In this section I turn to 6 crystals of space group Fd-3m that contain carbon. Their density and lattice parameter a, as listed below, come from calculations with PET-OMAD-S that I carried out in UPET.

```
crystal,density (g/cm³),a (Å)
Ge2C,6.071,8.83
CO2,2.351,6.29
ScTaC2,9.065,9.01
HfWC2,14.468,8.92
Ta2C,15.048,8.71
TaWC2,15.235,8.79
```

For these crystals, density and lattice parameter a seem to vary independently of one another. The largest lattice parameter a in the table belongs to ScTaC2 and the smallest to CO2.